Calculations with revTPSS in VASP supplied the minimum direct gap, volume per atom and density for the 7 crystals that contain tin listed here. Unlike the other columns, the mean atomic mass was not calculated but derived from each formula.

<table>
<tr><th>crystal</th><th>structure</th><th>minimum direct gap (eV)</th><th>volume per atom (Å³)</th><th>density (g/cm³)</th><th>mean atomic mass (u)</th></tr>
<tr><td>Sn3As4</td><td>P-43m</td><td>0.76</td><td>27.52</td><td>5.65</td><td>93.7</td></tr>
<tr><td>BaAl2SnO6</td><td>I-42m</td><td>0.75</td><td>10.98</td><td>6.14</td><td>40.6</td></tr>
<tr><td>SnC</td><td>P6_3mc</td><td>0.64</td><td>16.20</td><td>6.70</td><td>65.4</td></tr>
<tr><td>SnC</td><td>wurtzite</td><td>0.74</td><td>16.18</td><td>6.71</td><td>65.4</td></tr>
<tr><td>HfSiSn2O8</td><td>Cmmm</td><td>2.16</td><td>11.25</td><td>7.04</td><td>47.7</td></tr>
<tr><td>SnPb4Te4Se</td><td>R3m</td><td>0.53</td><td>32.56</td><td>7.84</td><td>153.7</td></tr>
<tr><td>HfSnO4</td><td>Cmmm</td><td>2.41</td><td>12.46</td><td>8.02</td><td>60.2</td></tr>
</table>

Broadly speaking, volume per atom and mean atomic mass increase together in this table. These calculations do not reveal whether each crystal can be made in practice. Some of the structures considered here are purely hypothetical.